# Calculated degree of spin polarisation near the Fermi level and formation energy for crystals of space group Cmmm that contain platinum

What follows are calculated degree of spin polarisation near the Fermi level and formation energy for 11 crystals of space group Cmmm that contain platinum. I did the calculations in VASP 6.6.1 at the PBEsol level.

```
crystal	degree of spin polarisation (%)	formation energy (eV/atom)
Fe4Co5Pt	64.10	0.07
Ni5Pd2Pt	71.64	0.01
Fe2Co3Pt	63.83	0.00
Co2NiPt	67.41	-0.02
MnFePdPt	42.42	-0.03
Mn3Zn4Pt	47.67	-0.07
Co2NiPt3	54.42	-0.09
Fe2Ni5Pt	59.25	-0.11
MnPt7	21.74	-0.16
Fe2Ni2PdPt3	53.65	-0.16
Al5Co2Pt3	12.84	-0.78
```

Ni5Pd2Pt comes out on top in degree of spin polarisation near the Fermi level at 71.64 %, while Al5Co2Pt3 sits at the bottom with 12.84 %. There is a loose tendency for crystals with a higher formation energy to have a higher degree of spin polarisation near the Fermi level too. Compare MnFePdPt with Fe2Ni5Pt. The formation energy of MnFePdPt is −0.03 eV/atom, that of Fe2Ni5Pt −0.11 eV/atom, but the degree of spin polarisation near the Fermi level of MnFePdPt, 42.42 %, is lower than that of Fe2Ni5Pt, 59.25 %. Among the 5 crystals that contain nickel, the mean degree of spin polarisation near the Fermi level is 61.27 %, compared with 42.10 % for the remaining ones.